# Calculated lattice parameter a, minimum optical phonon frequency and maximum zone-centre phonon frequency without LO shift for crystals with the wurtzite structure

This table contains calculated values of the lattice parameter a, minimum optical phonon frequency and maximum zone-centre phonon frequency without LO shift for 16 crystals with the wurtzite structure. The calculations were made with PBE in Quantum ESPRESSO.

```json
[
  {"crystal": "MgSe", "a (Å)": 4.26, "min. optical phonon at Γ (cm⁻¹)": 57, "max. phonon at Γ, no LO shift (cm⁻¹)": 281.68},
  {"crystal": "AlAs", "a (Å)": 4.04, "min. optical phonon at Γ (cm⁻¹)": 71, "max. phonon at Γ, no LO shift (cm⁻¹)": 349.01},
  {"crystal": "CuI", "a (Å)": 4.28, "min. optical phonon at Γ (cm⁻¹)": 36, "max. phonon at Γ, no LO shift (cm⁻¹)": 139.40},
  {"crystal": "BP", "a (Å)": 3.20, "min. optical phonon at Γ (cm⁻¹)": 216, "max. phonon at Γ, no LO shift (cm⁻¹)": 796.99},
  {"crystal": "InAs", "a (Å)": 4.36, "min. optical phonon at Γ (cm⁻¹)": 39, "max. phonon at Γ, no LO shift (cm⁻¹)": 201.53},
  {"crystal": "SnC", "a (Å)": 3.59, "min. optical phonon at Γ (cm⁻¹)": 98, "max. phonon at Γ, no LO shift (cm⁻¹)": 618.45},
  {"crystal": "GaP", "a (Å)": 3.88, "min. optical phonon at Γ (cm⁻¹)": 77, "max. phonon at Γ, no LO shift (cm⁻¹)": 355.16},
  {"crystal": "HgS", "a (Å)": 4.24, "min. optical phonon at Γ (cm⁻¹)": 24, "max. phonon at Γ, no LO shift (cm⁻¹)": 263.93},
  {"crystal": "BeTe", "a (Å)": 3.99, "min. optical phonon at Γ (cm⁻¹)": 68, "max. phonon at Γ, no LO shift (cm⁻¹)": 495.25},
  {"crystal": "AgI", "a (Å)": 4.68, "min. optical phonon at Γ (cm⁻¹)": 22, "max. phonon at Γ, no LO shift (cm⁻¹)": 109.59},
  {"crystal": "LiCl", "a (Å)": 3.93, "min. optical phonon at Γ (cm⁻¹)": 75, "max. phonon at Γ, no LO shift (cm⁻¹)": 356.34},
  {"crystal": "InP", "a (Å)": 4.20, "min. optical phonon at Γ (cm⁻¹)": 52, "max. phonon at Γ, no LO shift (cm⁻¹)": 314.86},
  {"crystal": "HgTe", "a (Å)": 4.71, "min. optical phonon at Γ (cm⁻¹)": 18, "max. phonon at Γ, no LO shift (cm⁻¹)": 125.21},
  {"crystal": "CdO", "a (Å)": 3.68, "min. optical phonon at Γ (cm⁻¹)": 56, "max. phonon at Γ, no LO shift (cm⁻¹)": 418.84},
  {"crystal": "AlP", "a (Å)": 3.89, "min. optical phonon at Γ (cm⁻¹)": 105, "max. phonon at Γ, no LO shift (cm⁻¹)": 425.99},
  {"crystal": "BAs", "a (Å)": 3.39, "min. optical phonon at Γ (cm⁻¹)": 133, "max. phonon at Γ, no LO shift (cm⁻¹)": 685.76}
]
```

A lattice parameter a of 4.71 Å is calculated for HgTe, the largest value in the table. The smallest, 3.20 Å, belongs to BP. Crystals with a higher maximum zone-centre phonon frequency without LO shift tend to have a smaller lattice parameter a. BeTe does not follow this tendency. Compared with GaP, it has the higher maximum zone-centre phonon frequency without LO shift (495.25 cm⁻¹ against 355.16 cm⁻¹), but the larger lattice parameter a (3.99 Å against 3.88 Å). Along BP 3.20 Å, AlP 3.89 Å, GaP 3.88 Å, InP 4.20 Å, where only one element changes down a group, the lattice parameter a shows no steady trend.